Using CP2K with LDA, we calculated the effective electron mass and lattice parameter a of 11 crystals of space group P3m1 that contain tellurium. The results are tabulated here.

| crystal | electron mass (mₑ) | a (Å) |
|---|---|---|
| LaYTe3 | 0.31 | 4.9012 |
| Mg6Te5Se | 0.19 | 4.4793 |
| MgZnTe2 | 0.11 | 4.3772 |
| Mg4TeSe3 | 0.17 | 4.2865 |
| YGeSb3Te7 | 0.39 | 4.2420 |
| Zn4TeSe3 | 0.08 | 4.0229 |
| Ga4Te2SeS | 0.15 | 3.8605 |
| Al4Te2SeS | 0.42 | 3.8351 |
| Al8Te3Se3S2 | 0.53 | 3.7881 |
| Ga4TeSe2S | 0.11 | 3.7702 |
| Ga8Te2Se3S3 | 0.11 | 3.7471 |

No clear relation between effective electron mass and lattice parameter a is apparent in this table. The largest effective electron mass in the table belongs to Al8Te3Se3S2 (0.53 mₑ), the smallest to Zn4TeSe3 (0.08 mₑ). Among the 3 crystals that contain gallium, the mean effective electron mass is 0.12 mₑ. For all others it is 0.28 mₑ.

No conclusion on whether these crystals can be made follows from the calculations, and some have never been made.